# Summary of density of states near the Fermi level and Fermi velocity for crystals of two elements

Listed are 17 crystals of two elements with their density of states near the Fermi level and Fermi velocity, as calculated by PBEsol in FLEUR MaX-R8.1. The crystal structures had been relaxed beforehand with r2SCAN. The mean atomic mass is not a result of the calculations but follows from the formula.

| crystal | structure | DOS within 0.2 eV of the Fermi level (states/eV per atom) | mean atomic mass (u) | mean Fermi velocity (×10⁵ m/s) |
|---|---|---|---|---|
| SnSb | P6/mmm | 0.52 | 120.2 | 13.39 |
| MgCu | CsCl type | 0.29 | 43.9 | 11.49 |
| Ag3Sn | Imm2 | 0.29 | 110.6 | 10.22 |
| Si3Sn | R-3m | 0.52 | 50.7 | 7.94 |
| Al2Ni | I4/mmm | 0.27 | 37.6 | 7.70 |
| LiPd | CsCl type | 0.36 | 56.7 | 7.32 |
| NbGe2 | I4/mmm | 0.32 | 79.4 | 6.82 |
| ScSe | rock salt | 0.63 | 62.0 | 6.35 |
| MoN | WC type | 0.54 | 55.0 | 6.29 |
| ScB2 | P6/mmm | 0.31 | 22.2 | 6.01 |
| TaGe | rock salt | 0.62 | 126.8 | 5.92 |
| SrMg3 | Fm-3m | 0.69 | 40.1 | 5.21 |
| LaAu | Cmcm | 0.75 | 167.9 | 4.35 |
| TaAu2 | I4/mmm | 0.72 | 191.6 | 3.72 |
| CoPt3 | Cu3Au type | 1.43 | 161.0 | 3.19 |
| MgTi | R-3m | 0.86 | 36.1 | 2.62 |
| TaCo3 | Cu3Au type | 0.98 | 89.4 | 2.52 |

Of the crystals listed, CoPt3 has the highest density of states near the Fermi level, at 1.43 states/eV per atom, and Al2Ni the lowest, at 0.27 states/eV per atom. Crystals with a higher Fermi velocity tend to have a lower density of states near the Fermi level, though not without exceptions. The tendency does not hold for SnSb compared with Al2Ni. With Fermi velocity values of 13.39 ×10⁵ m/s and 7.70 ×10⁵ m/s, their densities of states near the Fermi level are 0.52 states/eV per atom and 0.27 states/eV per atom, so the density of states near the Fermi level of SnSb is higher.